# Selected crystals that contain manganese: calculated shear modulus, formation energy and mean nearest-neighbour distance

The table lists the shear modulus, formation energy and mean nearest-neighbour distance of 9 crystals that contain manganese, calculated with MACE-MPA-0 in MACE. The column of mean atomic mass is obtained directly from the composition.

| crystal | shear modulus (GPa) | formation energy (eV/atom) | mean atomic mass (u) | mean nearest-neighbour distance (Å) |
|---|---|---|---|---|
| MnFeB2 (Pmn2_1) | 181.1 | -0.4632 | 33 | 1.94 |
| MnFe2Ni7Pt2 (Pmmm) | 102.3 | -0.1731 | 81 | 2.55 |
| Mn2FeNi4Pt (P4mm) | 86.1 | -0.0696 | 74 | 2.52 |
| TiMnN (I-4m2) | 81.2 | -0.8200 | 39 | 2.02 |
| MnRh (CsCl type) | 77.6 | -0.2313 | 79 | 2.64 |
| MnCoSb (I-4m2) | 59.2 | -0.1422 | 79 | 2.54 |
| Mn2AlGaSn2 (P4mm) | 39.1 | -0.0780 | 74 | 2.64 |
| MnGe3TeSe3 (P4/mmm) | 33.1 | -0.2022 | 80 | 2.84 |
| Mn2CuAuSb2 (Cm) | 16.7 | 0.0333 | 102 | 2.67 |

MnFeB2 has the highest shear modulus in the table, 181.1 GPa. The lowest is that of Mn2CuAuSb2, 16.7 GPa. The table shows a broad inverse relation between shear modulus and mean nearest-neighbour distance: a higher shear modulus usually accompanies a smaller mean nearest-neighbour distance. The trend does not hold for MnFe2Ni7Pt2 relative to TiMnN: shear modulus 102.3 GPa against 81.2 GPa, mean nearest-neighbour distance 2.55 Å against 2.02 Å. The crystal with the higher shear modulus thus has the larger mean nearest-neighbour distance.